Effective electron mass, effective hole mass and minimum direct gap for crystals that contain sulfur

Calculations with LDA in FLEUR supplied the effective electron mass, effective hole mass and minimum direct gap shown here for 8 crystals that contain sulfur. Prior to these calculations, PBE was used to relax the structures. Calculations like these say nothing about whether all the crystals can be made. Some of them exist only on paper.

| crystal | structure | electron mass (mₑ) | hole mass (mₑ) | minimum direct gap (eV) |
|---|---|---|---|---|
| Zn4TeSe2S | I-4 | 0.08 | 0.2 | 0.915 |
| Zn2TeS | P-4m2 | 0.09 | 0.2 | 0.686 |
| HgPbS2 | P3m1 | 0.15 | 0.7 | 0.632 |
| Pb3SeS2 | P3m1 | 0.41 | 0.6 | 1.185 |
| CsLuS2 | R-3m | 0.45 | 0.5 | 2.534 |
| RbLuS2 | R-3m | 0.50 | 0.5 | 2.792 |
| KLaTeS | R3m | 0.69 | 0.6 | 2.096 |
| LiYSO | P3m1 | 0.81 | 0.8 | 2.335 |

Across the table, effective electron mass mostly increases along with minimum direct gap, so a larger minimum direct gap tends to mean a larger effective electron mass. Zn4TeSe2S and HgPbS2 run against this tendency: Zn4TeSe2S has the larger minimum direct gap of the two (0.915 eV against 0.632 eV), yet its effective electron mass is smaller (0.08 mₑ against 0.15 mₑ). RbLuS2 has the largest minimum direct gap in the table, at 2.792 eV, and HgPbS2 the smallest, at 0.632 eV.